## Table of minimum optical phonon frequency, volume per atom and formation energy for crystals of space group Imm2

This memo covers 20 crystals of space group Imm2. For each one the table gives the minimum optical phonon frequency, volume per atom and formation energy, calculated with PET-OMAD-S in UPET.

\begin{tabular}{lrrr}
\hline
crystal & min. optical phonon at Γ (cm⁻¹) & volume per atom (Å³) & formation energy (eV/atom) \\
\hline
GeBi2Te2S2 & -117.38 & 28.87 & -0.15 \\
Si2SnPbC2 & -34.93 & 17.06 & 0.31 \\
Si3Ge4Sn2C & 27.43 & 21.16 & 0.26 \\
Ga3In2Sb2As3 & 33.65 & 27.17 & -0.17 \\
Zn2HgSeS2 & 37.72 & 21.99 & -0.57 \\
Ga2InSb3 & 40.83 & 30.44 & -0.10 \\
AlGaInSb3 & 43.49 & 30.65 & -0.10 \\
CaZrSi2Ge2 & 47.62 & 19.51 & -0.37 \\
In5P3N2 & 51.73 & 20.85 & -0.03 \\
Al2Ga3SbAs4 & 52.56 & 23.92 & -0.29 \\
Ta2Nb4AsP5 & 56.75 & 15.80 & -1.01 \\
Ga4InP5 & 60.40 & 21.08 & -0.35 \\
Ga3As2P & 71.23 & 21.79 & -0.34 \\
Si7Ge3 & 82.54 & 20.71 & 0.01 \\
Si2SnC3 & 83.68 & 14.26 & 0.56 \\
HfSi2C3 & 98.17 & 12.06 & 0.26 \\
Ta2AsP & 125.39 & 16.26 & -0.81 \\
Nb2AsP & 149.74 & 16.39 & -0.92 \\
Ti2NbCN2 & 194.72 & 9.93 & -1.47 \\
Ti3MoN2 & 197.17 & 12.07 & -1.25 \\
\hline
\end{tabular}

Ti3MoN2 has the highest minimum optical phonon frequency in the table, at 197.17 cm⁻¹, and GeBi2Te2S2 the lowest minimum optical phonon frequency, at −117.38 cm⁻¹. I see a tendency for the minimum optical phonon frequency to run against the volume per atom: where the volume per atom is larger, the minimum optical phonon frequency is mostly lower. I find that Al2Ga3SbAs4 and Si2SnPbC2 break the tendency. Al2Ga3SbAs4 has the larger volume per atom (23.92 Å³ to 17.06 Å³), while its minimum optical phonon frequency, 52.56 cm⁻¹, is higher than that of Si2SnPbC2, −34.93 cm⁻¹. Crystals that contain nitrogen (3 of them) average 147.87 cm⁻¹ in minimum optical phonon frequency, while the remaining ones average 50.52 cm⁻¹.

In the phonon table below, I list imaginary frequencies as negative numbers. Any negative entry means the structure is not stable in this form.